Calculated values of work function and density of states near the Fermi level follow for 8 films with (110) faces. Method: PBE+D3(BJ). Program: CP2K 2026.2. The crystal structures were relaxed beforehand with PBEsol.

| crystal | crystal structure | film | work function (eV) | DOS within 0.2 eV of the Fermi level (states/eV per atom) |
|---|---|---|---|---|
| CuAgO4(110) | Imma | 8.1 Å | 7.00 | 0.892 |
| NaLiO4(110) | P2/m | 7.6 Å | 4.84 | 0.970 |
| MgAu(110) | CsCl type | 13.8 Å | 4.16 | 0.290 |
| MgCuBi(110) | half-Heusler | 11.2 Å | 4.11 | 0.211 |
| Mg2CdAu(110) | Heusler | 9.4 Å | 4.05 | 0.310 |
| LiCdAg2(110) | P4/mmm | 6.8 Å | 3.93 | 0.372 |
| LuInCu2(110) | Heusler | 6.8 Å | 3.84 | 0.579 |
| LiGaAu(110) | half-Heusler | 14.9 Å | 3.34 | 0.424 |

The density of states near the Fermi level of NaLiO4(110) is the highest in the set (0.970 states/eV per atom). The density of states near the Fermi level of MgCuBi(110) is the lowest (0.211 states/eV per atom). In this table the density of states near the Fermi level and the work function show no clear relation. The 3 crystals that contain magnesium have a mean density of states near the Fermi level of 0.270 states/eV per atom. The others average 0.647 states/eV per atom.